Calculated band gap and ionisation energy of films with (11-20) faces

Here we give the band gap and ionisation energy of 8 films with (11-20) faces. The values come from HSE06@PBE calculations in GPAW 26.7.0. Before these calculations, all structures had been relaxed with PBEsol.

\begin{tabular}{lrrrr}
\hline
crystal & crystal structure & film & band gap (eV) & ionisation energy (eV) \\
\hline
CdS(11-20) & wurtzite & 8.2 Å & 2.802 & 6.78 \\
CsBrF6(11-20) & R-3 & 4.0 Å & 4.981 & 8.99 \\
MgCd2S3(11-20) & P3m1 & 8.2 Å & 3.101 & 6.85 \\
Cd2TeSe(11-20) & P3m1 & 13.3 Å & 1.814 & 5.83 \\
MgZnSe2(11-20) & P3m1 & 10.2 Å & 3.270 & 6.61 \\
AlGa2N3(11-20) & P3m1 & 7.9 Å & 3.010 & 6.52 \\
ZrSiC2(11-20) & P6\_3mc & 8.2 Å & 1.657 & 4.01 \\
In3AsP2(11-20) & P3m1 & 8.4 Å & 1.744 & 5.49 \\
\hline
\end{tabular}

Crystals with a larger band gap mostly have a higher ionisation energy as well. There are exceptions. Among the departures from this tendency is MgZnSe2(11-20). Its band gap of 3.270 eV exceeds the 2.802 eV of CdS(11-20), whereas its ionisation energy (6.61 eV) is lower than the 6.78 eV found for CdS(11-20). The ionisation energy ranges from 4.01 eV for ZrSiC2(11-20) to 8.99 eV for CsBrF6(11-20).